## Work function and density of states near the Fermi level across films that contain germanium

Below are the work function and density of states near the Fermi level of 6 films that contain germanium, all computed with optB88-vdW using SIESTA 5.4.2. The geometries used here were relaxed with r2SCAN beforehand.

<table>
<tr><th>crystal</th><th>crystal structure</th><th>film</th><th>work function (eV)</th><th>DOS within 0.2 eV of the Fermi level (states/eV per atom)</th></tr>
<tr><td>Ge3Sn2C(11-20)</td><td>P3m1</td><td>5.9 Å</td><td>4.49</td><td>0.457</td></tr>
<tr><td>NiPdGe2(010)</td><td>Pmc2_1</td><td>12.0 Å</td><td>4.33</td><td>0.466</td></tr>
<tr><td>CoIrSiGe(100)</td><td>P2_1</td><td>18.4 Å</td><td>4.55</td><td>0.576</td></tr>
<tr><td>YPd2Ge2(100)</td><td>I4/mmm</td><td>8.4 Å</td><td>4.20</td><td>0.605</td></tr>
<tr><td>SrPd2Ge2(100)</td><td>I4/mmm</td><td>4.4 Å</td><td>3.49</td><td>0.712</td></tr>
<tr><td>TiGe2(001)</td><td>Fddd</td><td>10.9 Å</td><td>4.12</td><td>0.764</td></tr>
</table>

Of all entries, CoIrSiGe(100) has the largest work function (4.55 eV) and SrPd2Ge2(100) the smallest work function (3.49 eV). Where the work function is larger, the density of states near the Fermi level is usually lower. CoIrSiGe(100) and Ge3Sn2C(11-20) are an exception. With 4.55 eV against 4.49 eV, CoIrSiGe(100) has the larger work function, yet its density of states near the Fermi level of 0.576 states/eV per atom is higher than the 0.457 states/eV per atom of Ge3Sn2C(11-20). Of the crystals, 3 contain palladium. Their mean work function is 4.01 eV, against 4.39 eV for the others.